### Values of gap between filled and empty levels and defect formation energy for oxygen vacancies

The table lists gap between filled and empty levels and defect formation energy for 19 oxygen vacancies. All values were calculated with PBEsol in Quantum ESPRESSO.

| crystal | crystal structure | defect | gap between filled and empty levels (eV) | defect formation energy (eV) |
|---|---|---|---|---|
| BeO | P4_2/mnm | O vacancy, cell of 31 atoms | 4.50 | 7.411 |
| Sr2Ca2Sb2O | Imm2 | O vacancy, cell of 34 atoms | 0.12 | 6.213 |
| TiSi3O8 | Cmmm | O vacancy (site 3 of 3), cell of 23 atoms | 0.29 | 6.134 |
| MgZnAl4O8 | F-43m | O vacancy (next to 3 Al and 1 Zn), cell of 27 atoms | 2.59 | 5.808 |
| MgAlGaO4 | Imma | O vacancy (next to 1 Al, 2 Ga and 1 Mg), cell of 27 atoms | 2.01 | 5.660 |
| MgZnSi2O6 | R3 | O vacancy (next to 2 Si and 1 Zn), cell of 39 atoms | 3.36 | 5.486 |
| MgZnO2 | P3m1 | O vacancy (next to 3 Mg and 1 Zn), cell of 35 atoms | 1.68 | 5.338 |
| Mg3Zn2O5 | C2/m | O vacancy (next to 3 Mg and 3 Zn), cell of 29 atoms | 2.45 | 5.070 |
| Zn2SiO4 | I-42d | O vacancy, cell of 27 atoms | 2.80 | 5.007 |
| Al3InO6 | R3 | O vacancy (4-fold site), cell of 39 atoms | 2.65 | 4.782 |
| MgZn2O3 | C2/m | O vacancy (site 2 of 4), cell of 23 atoms | 1.22 | 4.764 |
| Mg2Al3GaO8 | Cm | O vacancy (site 2 of 8), cell of 27 atoms | 2.68 | 4.529 |
| Mg4SiGeO8 | P3m1 | O vacancy (site 3 of 4), cell of 27 atoms | 3.26 | 4.076 |
| HfTi2GeO8 | Cmm2 | O vacancy (site 1 of 4), cell of 23 atoms | 0.81 | 3.918 |
| SnSiO4 | Cmmm | O vacancy (3-fold site), cell of 23 atoms | 2.27 | 3.829 |
| BaSnO3 | P4/mmm | O vacancy (site 1 of 2), −3% biaxial strain in the (001) plane, cell of 29 atoms | 1.04 | 3.819 |
| In2SiGeO7 | Cm | O vacancy (site 2 of 5), cell of 32 atoms | 2.19 | 3.490 |
| CoAgO2 | R-3m | O vacancy, cell of 27 atoms | 0.50 | 3.069 |
| Na2LiN3O6 | Imm2 | O vacancy (site 1 of 2), cell of 23 atoms | 0.61 | 2.909 |

Knowing the gap between filled and empty levels of a crystal here says little about its defect formation energy. The table can be split by whether the crystals contain germanium. The 3 that do have a mean defect formation energy of 3.828 eV. The others have a mean of 4.989 eV. Each defect is neutral. Its energy assumes atoms are exchanged with the pure elements.